Worked example with films that contain sulfur and their mean nearest-neighbour distance and minimum direct gap

For this exercise we took 9 films that contain sulfur and calculated their mean nearest-neighbour distance and minimum direct gap with LDA, using SIESTA. The results are in the table.

| crystal | crystal structure | film | mean nearest-neighbour distance (Å) | minimum direct gap (eV) |
|---|---|---|---|---|
| PbS(001) | rock salt | 14.7 Å | 2.8337 | 0.66 |
| CaPbTeS(11-20) | – | 9 Å, S at the surface | 2.8280 | 1.54 |
| Hg3TeS2(110) | – | 7 Å, S at the surface | 2.6223 | 0.49 |
| GaInTeS(100) | Pmn2_1 | 8.2 Å | 2.5832 | 0.64 |
| CaMgS2(10-10) | R-3m | 6.7 Å | 2.4918 | 1.75 |
| CdS(110) | zinc blende | 18.5 Å | 2.4771 | 1.47 |
| SrCu2S2(101) | I4/mmm | 10.7 Å | 2.4207 | 0.74 |
| HfSO(001) | P2_13 | 11.3 Å | 2.1453 | 2.08 |
| Y3P3S2O10(100) | – | 10 Å, S at the surface | 1.7226 | 2.62 |

Of all the crystals, Y3P3S2O10(100) had the largest minimum direct gap (2.62 eV), while Hg3TeS2(110) had the smallest (0.49 eV). The mean nearest-neighbour distance and the minimum direct gap tended to move in opposite directions. Crystals whose mean nearest-neighbour distance was larger mostly had a minimum direct gap that was smaller. The trend breaks for PbS(001) and Hg3TeS2(110). Although the mean nearest-neighbour distance of PbS(001) is larger (2.8337 Å, compared with 2.6223 Å for Hg3TeS2(110)), the minimum direct gap of PbS(001) is larger (0.66 eV, compared with 0.49 eV). The mean nearest-neighbour distance alone did not fix the minimum direct gap. For example, PbS(001) (2.8337 Å) and CaPbTeS(11-20) (2.8280 Å) were very close in mean nearest-neighbour distance, but their minimum direct gap values, 0.66 eV and 1.54 eV, were clearly apart. The mean minimum direct gap was 0.89 eV for the 3 crystals that contain tellurium and 1.55 eV for all the others.